### Band gaps of crystals of space group P-3m1

For 12 crystals of space group P-3m1, band gaps were computed. The method was GLLB-SC, and the program was GPAW 26.7.0. The table shows the results. The crystal structures were relaxed beforehand with rev-vdW-DF2, a different method. The column for mean atomic mass is not a result of the calculations. It is taken from the formula.

```
crystal	band gap (eV)	mean atomic mass (u)
CdH2O2	3.777	29.28
Sc2Ge2S5	1.555	43.94
WMoS4	1.370	68.01
Sc2Ge2Se5	1.316	70.00
W2SeS3	1.283	90.47
Sc2Ge2Te5	1.149	97.02
GeBi4Te7	0.802	150.15
Sc2GeSb2Se7	0.785	79.90
PbBi4Te7	0.773	161.36
W2Te3Se	0.699	138.24
Ge2As2Te5	0.558	103.68
Ge2Sb2Se5	0.357	87.07
```

Sorted by mean atomic mass, the crystals show a mostly falling band gap. A crystal with a higher mean atomic mass usually has a smaller band gap. Compare GeBi4Te7 and Ge2Sb2Se5. For GeBi4Te7, the mean atomic mass is 150.15 u, for Ge2Sb2Se5 it is 87.07 u. So the mean atomic mass of GeBi4Te7 is higher. But the band gap of GeBi4Te7, 0.802 eV, is larger than that of Ge2Sb2Se5, 0.357 eV.